## Computed density of states near the Fermi level, mean nearest-neighbour distance and density for crystals that contain arsenic

For 10 crystals that contain arsenic, the table gives the density of states near the Fermi level, mean nearest-neighbour distance and density. These are calculated values, obtained with r2SCAN+rVV10 in the unnamed code. The mean atomic mass is not a result of the calculations. It follows directly from the formula. Whether all of these crystals can actually be made is not something these calculations tell us. Some exist only on paper.

\begin{tabular}{lrrrr}
\hline
crystal & DOS within 0.2 eV of the Fermi level (states/eV per atom) & mean nearest-neighbour distance (Å) & density (g/cm³) & mean atomic mass (u) \\
\hline
AlGa3Bi2As2 (Cmm2) & 0.0 & 2.55 & 6.2 & 100.5 \\
InB2As3 (Fmm2) & 0.1 & 2.05 & 4.7 & 60.2 \\
HfGaAs2F (P-6m2) & 0.1 & 2.39 & 6.8 & 83.4 \\
CuGeAsSe (R3m) & 0.1 & 2.36 & 5.6 & 72.5 \\
AlBAs2 (P-3m1) & 0.3 & 2.31 & 4.9 & 46.9 \\
GaNiPdAs (Pmn2\_1) & 0.3 & 2.39 & 8.7 & 77.4 \\
Sr2Ti2As2OF2 (I4/mmm) & 0.4 & 2.36 & 5.0 & 52.8 \\
Sr2NiCuAs2 (P-6m2) & 0.4 & 2.66 & 5.7 & 74.6 \\
MoAs (Pnma) & 0.5 & 2.53 & 8.8 & 85.4 \\
BaFe2As2 (I4/mmm) & 0.6 & 2.51 & 6.9 & 79.8 \\
\hline
\end{tabular}

The mean nearest-neighbour distance is largest for Sr2NiCuAs2, with 2.66 Å, and smallest for InB2As3, with 2.05 Å. The mean atomic mass and the mean nearest-neighbour distance tend to move in the same direction here, so crystals with a higher mean atomic mass generally have a larger mean nearest-neighbour distance. The trend does not hold for HfGaAs2F and Sr2NiCuAs2. With 83.4 u against 74.6 u, HfGaAs2F has the higher mean atomic mass, and still its mean nearest-neighbour distance, at 2.39 Å, is smaller than that of Sr2NiCuAs2, at 2.66 Å.